Consider the 9 crystals of space group R3m in the table below, whose density of states near the Fermi level, mean nearest-neighbour distance and formation energy have been obtained from PBE calculations run in CP2K.

| crystal | DOS within 0.2 eV of the Fermi level (states/eV per atom) | mean nearest-neighbour distance (Å) | formation energy (eV/atom) |
|---|---|---|---|
| Zr2CN | 0.40 | 2.172 | -0.95 |
| Ti4C3 | 0.41 | 2.099 | -0.81 |
| TiNb3WC5 | 0.35 | 2.200 | -0.53 |
| VWPC | 0.52 | 2.190 | -0.36 |
| ZnSnAsP | 0.12 | 2.500 | -0.13 |
| Ge3Sn | 0.08 | 2.550 | 0.05 |
| SiSn3 | 0.08 | 2.705 | 0.13 |
| HgSiSb2 | 0.34 | 2.683 | 0.23 |
| InBSb2 | 0.20 | 2.463 | 0.44 |

Averaging the density of states near the Fermi level over the 3 crystals that contain tin gives 0.09 states/eV per atom, compared with 0.37 states/eV per atom for the rest. There is a general tendency for the mean nearest-neighbour distance to be smaller in crystals whose density of states near the Fermi level is higher, even if not every pair follows it. One exception is HgSiSb2 compared with ZnSnAsP. Its density of states near the Fermi level of 0.34 states/eV per atom exceeds the 0.12 states/eV per atom of ZnSnAsP, while its mean nearest-neighbour distance of 2.683 Å is larger than the 2.500 Å of ZnSnAsP.